### Calculated density of states near the Fermi level, density and mean nearest-neighbour distance of crystals of space group R-3m

The table lists the density of states near the Fermi level, density and mean nearest-neighbour distance of 6 crystals of space group R-3m, calculated with LDA in SIESTA. The mean atomic mass in the table is not a result of the calculations. It follows directly from the chemical formula.

| crystal | mean atomic mass (u) | DOS within 0.2 eV of the Fermi level (states/eV per atom) | density (g/cm³) | mean nearest-neighbour distance (Å) |
|---|---|---|---|---|
| InBi | 162 | 0.546 | 9.519 | 3.37 |
| GeSn4 | 109 | 0.060 | 5.693 | 2.71 |
| CoPtMo2Si2 | 84 | 0.822 | 8.973 | 2.41 |
| CoPdMo2Si2 | 69 | 0.654 | 7.514 | 2.40 |
| CoNiMo2Si2 | 61 | 0.650 | 7.229 | 2.36 |
| ReB3 | 55 | 0.331 | 10.276 | 1.83 |

The highest density of states near the Fermi level in the table belongs to CoPtMo2Si2, at 0.822 states/eV per atom, and the lowest density of states near the Fermi level to GeSn4, at 0.060 states/eV per atom. For these crystals, knowing the density says little about the density of states near the Fermi level. The density of states near the Fermi level increases steadily along the series CoNiMo2Si2 0.650 states/eV per atom, CoPdMo2Si2 0.654 states/eV per atom, CoPtMo2Si2 0.822 states/eV per atom, in which a single element moves down its group. Separating the 3 crystals that contain molybdenum from the rest gives mean density of states near the Fermi level values of 0.709 states/eV per atom and 0.312 states/eV per atom, respectively.